Band gaps of crystals that contain vanadium

Calculations with PBEsol0, run in the unnamed plane-wave code, supplied the band gaps of the 6 crystals that contain vanadium collected in the table below. All values refer to crystal structures that were relaxed beforehand with PBEsol. The mean atomic mass does not come from the calculations at all but simply from the composition in the formula.

| crystal | mean atomic mass (u) | band gap (eV) |
|---|---|---|
| V2NiO6 (P-1) | 28.5 | 3.512 |
| TaVO5 (Cm) | 44.6 | 3.893 |
| TaNbV2O10 (P1) | 38.3 | 3.857 |
| NbVMn2O7 (Cm) | 33.2 | 2.524 |
| Sr2VInS6 (Pmm2) | 53.3 | 1.224 |
| NbVO5 (Cm) | 32.0 | 3.870 |

Sr2VInS6 has the smallest band gap in the table (1.224 eV), and TaVO5 the largest (3.893 eV). In this set of crystals, the band gap does not appear to depend in any clear way on the mean atomic mass.